## Crystals of four elements: density, band gap and mean nearest-neighbour distance

The table lists the density, band gap and mean nearest-neighbour distance of 12 crystals of four elements, as calculated with MS1 in VASP 6.6.1. Calculations of this kind do not show whether all of these crystals can be made. Some of them exist only on paper.

| crystal | structure | density (g/cm³) | band gap (eV) | mean nearest-neighbour distance (Å) |
|---|---|---|---|---|
| CdAu2SiTe4 | I-42m | 7.2 | 0.0 | 2.64 |
| AlGa2Ag3O6 | C2/m | 6.9 | 1.1 | 1.98 |
| CdCu2SiTe4 | I-42m | 5.9 | 0.7 | 2.59 |
| YSc3InN5 | R3m | 5.5 | 0.9 | 2.30 |
| In6SbAs3P2 | P3m1 | 5.3 | 0.0 | 2.63 |
| ZnBeTeSe | P3m1 | 5.1 | 1.8 | 2.35 |
| Ga6SbAs3P2 | P3m1 | 5.0 | 0.0 | 2.43 |
| MgGa2Te3Se | P1 | 4.7 | 1.9 | 2.55 |
| La2TaNbS8 | C2 | 4.7 | 0.9 | 2.46 |
| SiGeN2O | P2_1 | 3.7 | 4.4 | 1.69 |
| AlGaTeS2 | Cc | 3.6 | 2.4 | 2.35 |
| Al3GaTe2S4 | Cm | 3.4 | 2.4 | 2.35 |

In general, the density is lower where the band gap is larger. This does not hold for every pair. AlGa2Ag3O6 has a larger band gap than Ga6SbAs3P2 (1.1 eV against 0.0 eV), but a higher density (6.9 g/cm³ against 5.0 g/cm³). Averaged over the 3 crystals that contain sulfur, the density is 3.9 g/cm³. For the remaining crystals, the average is 5.5 g/cm³.